**Point defects in crystals that contain phosphorus compared by outward shift of the neighbours and maximum shift of a host atom**

Below are the outward shift of the neighbours and maximum shift of a host atom of 13 point defects in crystals that contain phosphorus. All values come from PET-OMat-S calculations run in UPET.

```
crystal        crystal structure                                                      defect  mean outward shift of neighbours (Å)  max. shift of a host atom (Å)
AlGa4As4P                     Cm           Al-on-Ga antisite (site 2 of 4), cell of 30 atoms                                 -0.01                          0.010
Al4As3P                     Pmm2           P-on-Al antisite (next to 4 As), cell of 32 atoms                                  0.04                          0.051
Al2AsP                       R3m   P-on-Al antisite (next to 3 As and 1 P), cell of 28 atoms                                  0.05                          0.069
TaWMoP3                     Amm2         P vacancy (next to 2 Mo and 4 Ta), cell of 29 atoms                                  0.00                          0.073
Ga4As3P                    P-43m                          As-on-P antisite, cell of 32 atoms                                  0.07                          0.073
ScP                    rock salt                                 P vacancy, cell of 31 atoms                                  0.09                          0.091
Al4InAs2P3                   R3m  Al-on-P antisite (next to 3 Al and 1 In), cell of 40 atoms                                  0.15                          0.163
Ga6Sb2AsP3                    Pm            Sb-on-P antisite (site 3 of 3), cell of 24 atoms                                  0.18                          0.237
In5AsP4                      R3m                  In vacancy (site 3 of 5), cell of 29 atoms                                 -0.13                          0.261
Ga2AsP                     P-4m2                                Ga vacancy, cell of 31 atoms                                 -0.20                          0.318
In6AsP5                     C222                   P vacancy (site 1 of 3), cell of 23 atoms                                 -0.12                          0.415
AlPS4                        I-4                                 S vacancy, cell of 29 atoms                                 -0.32                          0.633
Al5Ga2InAs2P6                 P1                   P vacancy (site 3 of 6), cell of 31 atoms                                  0.10                          1.025
```

Comparing the maximum shift of a host atom with the outward shift of the neighbours across the table shows no clear pattern. For the outward shift of the neighbours, the range runs from -0.32 Å for the S vacancy in AlPS4 up to 0.18 Å for the Sb-on-P antisite in Ga6Sb2AsP3.